**Sheets that contain bismuth: maximum atomic spin moment and band gap**

The maximum atomic spin moment and band gap given here for 6 sheets that contain bismuth are computed values. They come from LDA (VWN) calculations carried out with FLEUR. All calculations start from structures that PBE had already relaxed.

| crystal | max. spin moment of an atom (μB) | band gap (eV) |
|---|---|---|
| ZrTiBi2Br2 | 0.23 | 0.0 |
| NiBi2Te2S2 | 0.75 | 0.0 |
| CrBi2Te2S2 | 3.55 | 0.0 |
| MnBiSbSe4 | 4.27 | 0.3 |
| MnBi2Te2S2 | 4.31 | 0.4 |
| MnBiSbTe4 | 4.21 | 0.5 |

- Crystals with a larger maximum atomic spin moment tend to have a larger band gap. The trend is not strict.
- An example against the trend is MnBiSbSe4. Its maximum atomic spin moment of 4.27 μB exceeds the 4.21 μB of MnBiSbTe4. Its band gap of 0.3 eV is nonetheless smaller than that of MnBiSbTe4, which is 0.5 eV.
- Of the crystals listed, 3 contain manganese. These have a mean band gap of 0.4 eV, compared with 0.0 eV for the remainder.